### Computed values for single layers: density of states near the Fermi level and mean nearest-neighbour distance

Calculations with PBE in GPAW 26.7.0 give the density of states near the Fermi level and mean nearest-neighbour distance for each of the 15 single layers in the table.

| crystal | DOS within 0.2 eV of the Fermi level (states/eV per atom) | mean nearest-neighbour distance (Å) |
|---|---|---|
| ReWTeSe3 | 0.43 | 2.56 |
| ZrTiTaS6 | 0.45 | 2.47 |
| MoSnTe4 | 0.72 | 2.82 |
| Sn4Te2SeS5 | 0.16 | 2.67 |
| Zr2Te3Se | 0.22 | 2.80 |
| ZrHfTiSe6 | 0.18 | 2.63 |
| TiCl2 | 0.71 | 2.48 |
| ZrTaMoSe6 | 0.51 | 2.61 |
| TiWTeSe3 | 0.55 | 2.59 |
| ZnNiPCl | 0.65 | 2.28 |
| TaBiSe2O2 | 0.24 | 2.37 |
| MnSeS | 0.30 | 2.39 |
| TiSnS4 | 0.14 | 2.49 |
| FeBr2 | 0.95 | 2.63 |
| PbTeS | 0.95 | 2.91 |

The mean nearest-neighbour distance of TiCl2 (2.48 Å) is close to that of TiSnS4 (2.49 Å). Their density of states near the Fermi level, however, differs clearly, at 0.71 states/eV per atom against 0.14 states/eV per atom. In this table, the mean nearest-neighbour distance and the density of states near the Fermi level show no clear relation to each other. Among the crystals, 8 contain selenium. Their mean density of states near the Fermi level is 0.32 states/eV per atom, while the other crystals have a mean of 0.65 states/eV per atom.